Here we have 14 crystals of space group Cm, and the table gives their band gaps as we calculate them with LAK in VASP 6.6.1. The geometry comes from another method: we relax each crystal structure with PBE before computing anything else. The mean atomic mass in the table doesn't come from the calculations. We get it straight from the formula.

| crystal | band gap (eV) | mean atomic mass (u) |
|---|---|---|
| Si8GeC3 | 0.000 | 28 |
| Al3AsP2 | 2.239 | 36 |
| Al2NiCu | 0.000 | 44 |
| Zn3CdO4 | 0.966 | 47 |
| HfSiN2O | 3.565 | 50 |
| AlGaInP3 | 2.259 | 51 |
| Al4SbAs3 | 1.655 | 57 |
| Ge13C3 | 0.000 | 61 |
| GeSn5O6 | 0.854 | 64 |
| La2LuYO6 | 4.376 | 64 |
| HfNb2MoN4 | 0.000 | 65 |
| La3LuO6 | 4.397 | 69 |
| Cd4TeSe2S | 0.000 | 96 |
| Ta7WSi2C6 | 0.000 | 99 |

For La2LuYO6 we find a mean atomic mass of 64 u and a band gap of 4.376 eV. For HfNb2MoN4 the mean atomic mass is about the same, 65 u, but the band gap is clearly different, 0.000 eV. If we plot band gap against mean atomic mass for these crystals, we get no clear pattern. If we split the table, the 5 crystals that contain oxygen average 2.832 eV in band gap, while the rest average 0.684 eV.